The 7 crystals of four elements in the table below were treated with AM05 in VASP, and their calculated minimum direct gaps are listed. All calculations were carried out on structures relaxed beforehand with PBE+D3(BJ). The mean atomic mass given in the table is derived from the composition alone and is not a result of the calculations.

| crystal | structure | minimum direct gap (eV) | mean atomic mass (u) |
|---|---|---|---|
| LiH3CO3 | Pna2_1 | 5.2 | 9 |
| LiSiH3O3 | Pna2_1 | 4.9 | 11 |
| LiGeH3O3 | Pna2_1 | 4.0 | 16 |
| Al2B2PN3 | Pmm2 | 1.1 | 19 |
| Al2B2AsN3 | Pmm2 | 0.9 | 24 |
| LiYPCl | R3m | 2.3 | 41 |
| W3MoSe3S5 | Pm | 1.2 | 87 |

The minimum direct gap broadly decreases as the mean atomic mass increases across the table. LiYPCl and Al2B2PN3 depart from this pattern: with 41 u against 19 u, LiYPCl has the higher mean atomic mass, yet its minimum direct gap of 2.3 eV is larger than the 1.1 eV found for Al2B2PN3. At 5.2 eV, the minimum direct gap of LiH3CO3 is the largest in the set. The smallest value, 0.9 eV, belongs to Al2B2AsN3.

The calculations say nothing about the synthesisability of these crystals, some of which have been proposed only on paper.